## Computed c-axis Drude plasma energy and product of resistivity and mean free path across elemental crystals

Calculations with LDA in SIESTA 5.4.2 gave the c-axis Drude plasma energy and product of resistivity and mean free path shown here. The set covers 9 elemental crystals.

```
crystal,c-axis Drude plasma energy (eV),resistivity × mean free path (×10⁻¹⁶ Ω m²)
Sb (R-3m),1.95,70.2
Ti (hcp),4.12,11.0
Tl (hcp),8.91,10.7
Sn (I4_1/amd),8.61,8.2
Ag (hcp),9.33,7.9
Bi (hcp),9.13,7.5
In (I4/mmm),10.63,6.7
Si (I4_1/amd),10.85,6.1
Al (I4_1/amd),13.29,4.8
```

The c-axis Drude plasma energy is highest for Al and lowest for Sb. The two values are 13.29 eV and 1.95 eV. In most cases, where the c-axis Drude plasma energy is higher, the product of resistivity and mean free path is smaller. Tl goes against this. Its c-axis Drude plasma energy is higher than that of Sn (8.91 eV against 8.61 eV). Yet its product of resistivity and mean free path is larger (10.7 ×10⁻¹⁶ Ω m² against 8.2 ×10⁻¹⁶ Ω m²).